Below, the defect formation energy, maximum shift of a host atom and outward shift of the neighbours are listed for 9 point defects in crystals that contain iron. These values were obtained from calculations with LDA in the unnamed plane-wave code.

| crystal | crystal structure | defect | defect formation energy (eV) | max. shift of a host atom (Å) | mean outward shift of neighbours (Å) |
|---|---|---|---|---|---|
| Fe3CoB2 | Fmm2 | Fe-on-Co antisite, +1.6% biaxial strain in the (010) plane, cell of 24 atoms | -0.070 | 0.012 | -0.001 |
| Fe3CoNiPt | P3m1 | Co-on-Fe antisite (next to 3 Co, 6 Fe, 3 Ni and 2 Pt), cell of 36 atoms | -0.067 | 0.015 | -0.002 |
| LiFeP | P4/nmm | Li vacancy, cell of 23 atoms | 1.830 | 0.047 | -0.006 |
| MnFe3 | P-6m2 | Fe vacancy (next to 12 Fe), cell of 35 atoms | 2.542 | 0.028 | -0.007 |
| NaFeAs | P4/nmm | Na vacancy, cell of 23 atoms | 1.030 | 0.098 | -0.011 |
| FeCoNi | Imm2 | Fe vacancy, cell of 26 atoms | 1.978 | 0.104 | -0.019 |
| FeCoNi2B4 | Pm | Fe-on-Ni antisite (site 2 of 2), cell of 32 atoms | -0.534 | 0.046 | -0.030 |
| MnFe | CsCl type | Fe vacancy, cell of 31 atoms | 2.063 | 0.076 | -0.076 |
| Li2FeNiO4 | I-4m2 | Fe-on-Li antisite (site 1 of 2), cell of 32 atoms | 2.505 | 0.178 | -0.112 |

The largest outward shift of the neighbours in the table is found for the Fe-on-Co antisite in Fe3CoB2 (-0.001 Å), and the smallest for the Fe-on-Li antisite in Li2FeNiO4 (-0.112 Å). Where the outward shift of the neighbours is larger, the maximum shift of a host atom is mostly smaller. This does not hold for the Na vacancy in NaFeAs and the Fe-on-Ni antisite in FeCoNi2B4. The outward shift of the neighbours of the Na vacancy in NaFeAs is larger (-0.011 Å against -0.030 Å), but its maximum shift of a host atom is larger, at 0.098 Å against 0.046 Å. Neutral defects were assumed throughout, with energies referred to exchange of atoms with the pure elements.